The table below lists the band gap, ionisation energy and electron affinity of 7 films with (11-20) faces that contain sulfur, calculated with PBEsol+D3(BJ) in GPAW 26.7.0. Prior to these calculations, all structures were relaxed with PBEsol.

| crystal | crystal structure | film | band gap (eV) | ionisation energy (eV) | electron affinity (eV) |
|---|---|---|---|---|---|
| ZnS(11-20) | wurtzite | 3.8 Å | 3.15 | 6.3 | 3.165 |
| ZnCdSeS(11-20) | R3m | 8.1 Å | 1.75 | 5.9 | 4.130 |
| GaCuSO(11-20) | P3m1 | 3.5 Å | 1.52 | 5.2 | 3.699 |
| ZnHgS2(11-20) | P3m1 | 7.9 Å | 1.57 | 5.9 | 4.369 |
| MgCdTeS(11-20) | P3m1 | 6.5 Å | 2.07 | 5.9 | 3.785 |
| Zn2Hg2TeS3(11-20) | – | 8 Å, Te at the surface | 1.47 | 5.4 | 3.972 |
| MgZn2SeS2(11-20) | P3m1 | 3.9 Å | 3.01 | 6.2 | 3.175 |

As a rule, the crystals whose ionisation energy is higher are also those whose band gap is larger. The tendency is not without exceptions. Not every pair follows the trend, however. Zn2Hg2TeS3(11-20) has a higher ionisation energy than GaCuSO(11-20), with 5.4 eV compared with 5.2 eV, but its band gap of 1.47 eV is smaller than the 1.52 eV of GaCuSO(11-20). At the two ends of the range in band gap are Zn2Hg2TeS3(11-20), with 1.47 eV, and ZnS(11-20), with 3.15 eV.